Log entry, films with (110) faces: ionisation energy and band gap

This table holds the ionisation energy and band gap for 20 films with (110) faces. None of it is measured: the numbers were computed with PBE0@PBE, using GPAW 26.7.0. Keep in mind that the geometries were taken from a PBE relaxation done beforehand.

```
crystal,crystal structure,film,ionisation energy (eV),band gap (eV)
SrCa2F6(110),–,"10 Å, F at the surface",10.08,9.2
SnSiO4(110),C222_1,15.8 Å,10.04,5.0
NbBO4(110),I4_1/amd,6.7 Å,9.46,5.4
Cd2As2O7(110),C2/m,11.1 Å,9.02,4.3
TaAlO4(110),C2/m,10.9 Å,8.63,6.4
BN(110),zinc blende,6.4 Å,7.92,4.4
Zn3SO2(110),Cmc2_1,15.5 Å,7.92,3.7
SnS2(110),I-42d,6.5 Å,7.74,3.4
NaCl(110),rock salt,10.1 Å,7.67,6.3
Mg2SO(110),P4/mmm,9.7 Å,6.98,5.2
Rb2BrCl(110),P4/mmm,8.7 Å,6.68,5.7
AlP(110),zinc blende,7.8 Å,6.60,2.8
InAlN2(110),I-42d,8.4 Å,6.43,2.6
CdTe(110),zinc blende,4.7 Å,6.25,3.4
SiC(110),zinc blende,"4.7 Å, H-capped",6.23,4.4
AlAs(110),zinc blende,10.1 Å,6.10,2.1
GaAs(110),zinc blende,4.1 Å,5.99,2.8
SnS(110),Pnma,7.6 Å,5.91,2.3
Al5Sb2As3(110),–,"10 Å, Sb at the surface",5.46,1.5
PbTe(110),rock salt,11.6 Å,5.18,1.3
```

Crystals with a larger band gap tend to have a higher ionisation energy as well, though this is a tendency and not a strict rule. For Rb2BrCl(110) and Cd2As2O7(110) the rule breaks down. The band gap is 5.7 eV for Rb2BrCl(110) and 4.3 eV for Cd2As2O7(110), while the ionisation energy is 6.68 eV for Rb2BrCl(110) and 9.02 eV for Cd2As2O7(110), so the ionisation energy of Rb2BrCl(110) is lower. If we take only the 6 crystals that contain oxygen, the ionisation energy averages 8.68 eV. Over the remaining crystals it averages 6.73 eV.